## Density and volume per atom of crystals that contain phosphorus

We calculate the density and volume per atom of 9 crystals that contain phosphorus with PBE in Quantum ESPRESSO, and the following table reports the results.

```
crystal      structure  density (g/cm³)  volume per atom (Å³)
GaPO4           P3_121            3.370                 13.53
AlGaPN      I2_12_12_1            3.834                 15.34
GaBP2             P3m1            3.697                 16.00
Al2AsP            Pmmm            3.791                 17.51
ZnCdGe2P4          I-4            4.264                 21.76
Al3GaAs2P2          Pm            3.394                 22.17
Ga4Sb2AsP        P-42m            5.032                 25.91
In3SbP2           P3m1            4.949                 29.53
In5Sb3P2         I-4m2            5.174                 32.13
```

The volume per atom and the density largely move together: where the volume per atom is larger, the density is usually higher too. Al3GaAs2P2 and AlGaPN depart from the trend. With a volume per atom of 22.17 Å³, Al3GaAs2P2 exceeds AlGaPN (15.34 Å³), yet the density of Al3GaAs2P2, 3.394 g/cm³, is lower than that of AlGaPN, 3.834 g/cm³. The density of a crystal equals the mean atomic mass divided by the volume per atom. With the mass in u and the volume in Å³, multiplying the quotient by 1.6605 gives the density in g/cm³.

Volumes from PBE typically exceed measured ones by a small amount, which makes the densities slightly too low.